The table below lists the minimum direct gap and ionisation energy of 7 films with (10-10) faces, all calculated with r2SCAN in GPAW. The crystal structures had been relaxed with PBEsol before these calculations.

| crystal | crystal structure | film | minimum direct gap (eV) | ionisation energy (eV) |
|---|---|---|---|---|
| Sn(10-10) | P6_3/mmc | 4.0 Å, H-capped | 1.444 | 4.997 |
| CdSe(10-10) | – | 11 Å, Se at the surface | 1.559 | 5.912 |
| BP(10-10) | wurtzite | 5.5 Å | 1.873 | 5.609 |
| AlGaCu2O4(10-10) | P-3m1 | 5.0 Å | 2.065 | 4.967 |
| GaN(10-10) | wurtzite | 11.0 Å | 2.130 | 5.952 |
| AlP(10-10) | wurtzite | 10.0 Å | 2.312 | 5.971 |
| ZnS(10-10) | wurtzite | 13.1 Å | 2.838 | 6.219 |

- The ionisation energy and the minimum direct gap mostly rise together here.
- The tendency does not hold everywhere. Compare CdSe(10-10) and AlGaCu2O4(10-10): the ionisation energy is 5.912 eV for CdSe(10-10) and 4.967 eV for AlGaCu2O4(10-10), while the minimum direct gap is 1.559 eV for CdSe(10-10) and 2.065 eV for AlGaCu2O4(10-10), so the minimum direct gap of CdSe(10-10) is smaller.
- The minimum direct gap spans from 1.444 eV for Sn(10-10) to 2.838 eV for ZnS(10-10).
- A similar ionisation energy does not mean a similar minimum direct gap: CdSe(10-10) has 5.912 eV and GaN(10-10) has 5.952 eV, but their minimum direct gaps are 1.559 eV and 2.130 eV.